The table below lists effective electron mass and effective hole mass for 7 crystals of three elements, all calculated with r2SCAN+rVV10 in VASP. The crystal structures had been relaxed with HSE06 before these calculations.

```
crystal           electron mass (mₑ)  hole mass (mₑ)
In7As3P4 (R3m)                  0.04             0.1
MgAs3P (Pc)                     0.33             0.3
Sr3PbO4 (Pm-3m)                 0.34             0.2
MgAs2P2 (P2_1/c)                0.37             0.3
Mg2AsP7 (P1)                    0.41             0.4
BaSr3O4 (Pm-3m)                 0.51             0.9
Sr3CaO4 (Pm-3m)                 0.52             0.9
```

Crystals with a larger effective electron mass tend to have a larger effective hole mass as well. Against the trend, Sr3PbO4 combines a larger effective electron mass than MgAs3P (0.34 mₑ versus 0.33 mₑ) with a smaller effective hole mass (0.2 mₑ versus 0.3 mₑ). Averaged over the 3 crystals that contain oxygen, the effective hole mass is 0.7 mₑ, against 0.3 mₑ for the rest.